### Results for films that contain carbon: work function and density of states near the Fermi level

The table lists the work function and density of states near the Fermi level of 10 films that contain carbon, calculated with LDA in GPAW 26.7.0. Structural relaxation had been done earlier with PBE, and those structures were used as input.

```
crystal,crystal structure,film,work function (eV),DOS within 0.2 eV of the Fermi level (states/eV per atom)
Mo4AsC3(10-10),–,"10 Å, As at the surface",5.2,0.596
Si4GeC(010),Cm,5.4 Å,5.1,0.264
VC(001),rock salt,18.8 Å,4.6,0.568
TaVC2(10-10),R-3m,5.3 Å,4.6,0.514
HfC(001),rock salt,16.3 Å,4.5,0.133
Ta2C(001),Fd-3m,8.8 Å,4.3,0.691
Ge2PbC(11-20),P-6m2,7.9 Å,4.2,0.356
TaNb2C3(001),I4/mmm,20.2 Å,4.1,0.325
Li3Si2B3C13(010),–,"12 Å, Si at the surface",4.0,0.044
TiMoC(11-20),P3m1,4.5 Å,3.8,0.882
```

Comparing work function with density of states near the Fermi level for these crystals gave no clear tendency in either direction. The largest work function was found for Mo4AsC3(10-10), at 5.2 eV. The smallest work function belonged to TiMoC(11-20), at 3.8 eV.